### Crystals of three elements compared by minimum direct gaps

We calculated the minimum direct gaps for 13 crystals of three elements, using G0W0@PBE in VASP 6.6.1, and collected the results in the table that follows. All crystal structures had been relaxed with PBEsol before these calculations were run. The mean atomic mass column is different from the others, since it comes straight from the formula rather than from any calculation.

```
crystal,minimum direct gap (eV),mean atomic mass (u)
BaMgGe (half-Heusler),0.93,78.1
BaAg2Se2 (P-3m1),1.23,102.2
GaIn3P4 (P-43m),1.38,67.3
Zn2TeS (P-4m2),1.78,72.6
TiPdGe (half-Heusler),1.87,75.6
MgZn2O3 (I-4m2),2.97,33.8
AlGa2N3 (Cc),3.84,34.7
AlGa2N3 (P6_3mc),3.85,34.7
CaTiO3 (cubic perovskite),3.89,27.2
ScBiO3 (R3c),4.13,60.4
HfSnO4 (Pnc2),4.62,60.2
BeSiN2 (I-42d),5.05,16.3
Cs2SiF6 (Fm-3m),11.03,45.3
```

If you run down the column, Cs2SiF6 has the largest minimum direct gap at 11.03 eV, and BaMgGe has the smallest at 0.93 eV. Looking across the table, a larger minimum direct gap tends to come with a lower mean atomic mass. An exception is ScBiO3: its minimum direct gap is larger than that of MgZn2O3 (4.13 eV against 2.97 eV), yet its mean atomic mass is higher (60.4 u against 33.8 u).